### Crystals that contain yttrium: densities of states near the Fermi level

For 8 crystals that contain yttrium, I calculated densities of states near the Fermi level with rSCAN in GPAW 26.7.0, and the table collects them. Before these runs, all structures were relaxed with r2SCAN. Mean atomic mass in the table comes from the formula, not from the calculations.

```
crystal    structure  mean atomic mass (u)  DOS within 0.2 eV of the Fermi level (states/eV per atom)
YIr2     cubic Laves                 157.8                                                      0.556
YHg             R-3m                 144.7                                                      0.745
YHg        CsCl type                 144.7                                                      0.840
YSn2     cubic Laves                 108.8                                                      0.817
YIn3      Cu3Au type                 108.3                                                      0.456
YAgSn         P6_3mc                 105.2                                                      0.145
YGa3      Cu3Au type                  74.5                                                      0.416
YAl3      Cu3Au type                  42.5                                                      0.280
```

YHg (CsCl type) has the highest density of states near the Fermi level here (0.840 states/eV per atom), and YAgSn the lowest (0.145 states/eV per atom). In general, a higher mean atomic mass comes with a higher density of states near the Fermi level in this table. An exception shows up with YIr2, whose mean atomic mass of 157.8 u is higher than that of YSn2 (108.8 u). Its density of states near the Fermi level, 0.556 states/eV per atom, is nonetheless lower than the 0.817 states/eV per atom of YSn2. Going down the group in YAl3 0.280 states/eV per atom, YGa3 0.416 states/eV per atom, YIn3 0.456 states/eV per atom, the density of states near the Fermi level rises at every step. Similar mean atomic mass doesn't guarantee similar density of states near the Fermi level. For YSn2 and YIn3, the mean atomic mass is 108.8 u and 108.3 u, while the density of states near the Fermi level is 0.817 states/eV per atom and 0.456 states/eV per atom.